## Calculated band gap and lattice parameter b of crystals of space group Pm that contain tellurium

The table lists the band gap and lattice parameter b of 10 crystals of space group Pm that contain tellurium, calculated with rVV10 in VASP.

```
crystal    band gap (eV)   b (Å)
Pb4Te2SeS          0.535  4.5074
Ge4Te2SeS          0.691  4.0705
ZrMo3Te8           0.000  3.5898
ReMoTe4            0.000  3.5475
HfMoTe4            0.000  3.7585
Sn4TeSeS2          0.520  4.2188
WMoTe4             0.000  3.5649
Pb4TeSeS2          0.503  4.4082
HfTiTe6            0.000  3.8799
Sn4Te2SeS          0.570  4.3414
```

In the series Ge4Te2SeS 0.691 eV, Sn4Te2SeS 0.570 eV, Pb4Te2SeS 0.535 eV, one element moves down its group and the band gap falls at each step. As a rule, where the lattice parameter b is larger, the band gap is larger too. Exceptions exist. For Pb4TeSeS2, the lattice parameter b is 4.4082 Å and the band gap 0.503 eV, for Ge4Te2SeS they are 4.0705 Å and 0.691 eV, so the lattice parameter b of Pb4TeSeS2 is larger while its band gap is smaller. Averaged over the 5 crystals that contain sulfur, the band gap is 0.564 eV, against 0.000 eV for the others.

Not all of these crystals need be makeable, and calculations of this kind cannot tell. Some exist only on paper.